Table of mean nearest-neighbour distance and formation energy: crystals of space group Pmm2

Using SIESTA 5.4.2, the mean nearest-neighbour distance and formation energy of 15 crystals of space group Pmm2 were calculated with optB88-vdW. The results are set out in the table below.

| crystal | mean nearest-neighbour distance (Å) | formation energy (eV/atom) |
|---|---|---|
| Ag2AuRu | 2.75 | 0.3360 |
| AlCu6Pb | 2.57 | 0.0424 |
| AlCu6Sn | 2.58 | -0.0569 |
| AlIn5As4N2 | 2.34 | -0.2039 |
| AlIn5Sb2As4 | 2.65 | -0.2242 |
| Ga3InSbP3 | 2.47 | -0.2560 |
| AlIn5As4P2 | 2.57 | -0.2884 |
| Ni2SI2O | 2.37 | -0.6420 |
| Ni2SBr2O | 2.23 | -0.7269 |
| Ni2SCl2O | 2.16 | -0.8085 |
| CaZnCu4O6 | 1.97 | -1.3069 |
| ZrNbGe2O6 | 2.02 | -2.3395 |
| HfTiPb2O6 | 2.07 | -2.7727 |
| TiTaNbVO8 | 1.88 | -2.8455 |
| KLaTi2O6 | 2.10 | -3.5668 |

- The largest mean nearest-neighbour distance in the table belongs to Ag2AuRu, at 2.75 Å, and the smallest to TiTaNbVO8, at 1.88 Å.
- There is a tendency for formation energy and mean nearest-neighbour distance to go together: a higher formation energy generally comes with a larger mean nearest-neighbour distance.
- Compare AlIn5As4N2 with AlIn5As4P2. The formation energy of AlIn5As4N2 is -0.2039 eV/atom, that of AlIn5As4P2 -0.2884 eV/atom, and yet the mean nearest-neighbour distance of AlIn5As4N2 (2.34 Å) is smaller than that of AlIn5As4P2 (2.57 Å).
- The comparison of CaZnCu4O6 with KLaTi2O6 provides a further case. For CaZnCu4O6 the formation energy is -1.3069 eV/atom, which is higher than the -3.5668 eV/atom found for KLaTi2O6, and yet the mean nearest-neighbour distance of CaZnCu4O6, at 1.97 Å, is smaller than that of KLaTi2O6, at 2.10 Å.
- In the series Ni2SCl2O 2.16 Å, Ni2SBr2O 2.23 Å, Ni2SI2O 2.37 Å, only one element changes, moving down its group, and the mean nearest-neighbour distance rises at each step.